**Calculated minimum direct gaps of crystals of three elements**

We calculated the minimum direct gaps of 14 crystals of three elements with PBEsol, using ABINIT, and collected the results in the table below. The mean atomic mass is not a calculated result. It follows from the formula.

| crystal | minimum direct gap (eV) | mean atomic mass (u) |
|---|---|---|
| CsGeBr3 (cubic perovskite) | 0.378 | 89.1 |
| ZrHfSe4 (Pc) | 0.677 | 97.6 |
| LaBiO4 (C2/c) | 0.930 | 68.6 |
| NaMgAs (P4/nmm) | 0.987 | 40.7 |
| AgAu3O2 (R-3m) | 1.065 | 121.8 |
| MgZn2O3 (P6_3mc) | 1.362 | 33.8 |
| CaMg2Sb2 (P-3m1) | 1.363 | 66.4 |
| TaBiO4 (Cmmm) | 1.785 | 75.7 |
| KAgF4 (I4/mcm) | 1.858 | 37.2 |
| Zn3SnO4 (Imm2) | 1.920 | 47.4 |
| GaAl3N4 (P-43m) | 3.322 | 25.8 |
| SrZrO3 (P4/mbm) | 3.393 | 45.4 |
| Al7GaN8 (Cmmm) | 3.743 | 23.2 |
| LiScO2 (Pnma) | 4.353 | 21.0 |

On the whole, the mean atomic mass drops as the minimum direct gap rises, though not in every case. TaBiO4 and NaMgAs run the other way. The minimum direct gap of TaBiO4, at 1.785 eV, is larger than the 0.987 eV of NaMgAs, yet the mean atomic mass of TaBiO4 is higher, at 75.7 u against 40.7 u. By minimum direct gap, LiScO2 comes out on top with 4.353 eV and CsGeBr3 at the bottom with 0.378 eV.